### Calculated band gaps of crystals of space group Pm that contain nitrogen

The band gaps were calculated for 13 crystals of space group Pm that contain nitrogen. The method is G0W0@PBE. The program is VASP. The crystal structures were relaxed beforehand with a different method, PBEsol. Mean atomic mass is fixed by the formula. It is not an output of the calculations.

| crystal | band gap (eV) | mean atomic mass (u) |
|---|---|---|
| Al2B2PN3 | 2.251 | 18.6 |
| AlB3N4 | 4.128 | 14.4 |
| Al2GaBN4 | 5.252 | 23.8 |
| MgGaInSnN4 | 1.177 | 47.9 |
| MgScGaSnN4 | 2.234 | 39.2 |
| Al2GaInN4 | 2.811 | 36.8 |
| AlGa2BN4 | 3.861 | 29.2 |
| YMgGaSnN4 | 1.546 | 44.7 |
| YAlIn2N4 | 1.001 | 50.2 |
| Al2Ga2PN3 | 1.467 | 33.3 |
| YAl2GaN4 | 3.218 | 33.6 |
| Ga3AlN4 | 3.682 | 36.5 |
| Y2AlBN4 | 1.031 | 34.0 |

The band gap is largest for Al2GaBN4 (5.252 eV) and smallest for YAlIn2N4 (1.001 eV). Crystals with a higher mean atomic mass mostly have a smaller band gap. Compare Al2GaInN4 and Al2Ga2PN3. Al2GaInN4 has a higher mean atomic mass, 36.8 u against 33.3 u. Yet its band gap is larger, 2.811 eV against 1.467 eV. MgScGaSnN4 and Y2AlBN4 are another exception. MgScGaSnN4 has the higher mean atomic mass (39.2 u against 34.0 u), but its band gap is larger: 2.234 eV against 1.031 eV. Al2Ga2PN3 and YAl2GaN4 are close in mean atomic mass (33.3 u and 33.6 u). They are far apart in band gap (1.467 eV and 3.218 eV). The mean band gap is 1.699 eV for the crystals that contain yttrium. There are 4 of them. The mean for all other crystals is 2.985 eV.